# Crystals of the Cu3Au type: computed Fermi velocity, lattice parameter a and density

Calculations with AM05, carried out in Quantum ESPRESSO, give the Fermi velocity, lattice parameter a and density of the 10 crystals of the Cu3Au type listed below.

| crystal | mean Fermi velocity (×10⁵ m/s) | a (Å) | density (g/cm³) |
|---|---|---|---|
| Cu3Au | 8.6 | 3.7099 | 12.6 |
| Ir3Si | 3.0 | 3.7834 | 18.5 |
| FePt3 | 3.2 | 3.8481 | 18.7 |
| VPt3 | 2.7 | 3.8594 | 18.4 |
| NiAg3 | 5.0 | 3.9188 | 10.5 |
| ZnAl3 | 14.5 | 3.9693 | 3.9 |
| CdPt3 | 4.5 | 3.9708 | 18.5 |
| Ag3Pt | 8.2 | 4.0071 | 13.4 |
| ZnGa3 | 15.5 | 4.0444 | 6.9 |
| Mg3Al | 10.1 | 4.3646 | 2.0 |

Where the Fermi velocity is higher, the density is mostly lower. Against this trend, FePt3 has a higher Fermi velocity than VPt3 (3.2 ×10⁵ m/s and 2.7 ×10⁵ m/s), but a density that is higher, 18.7 g/cm³ as opposed to 18.4 g/cm³.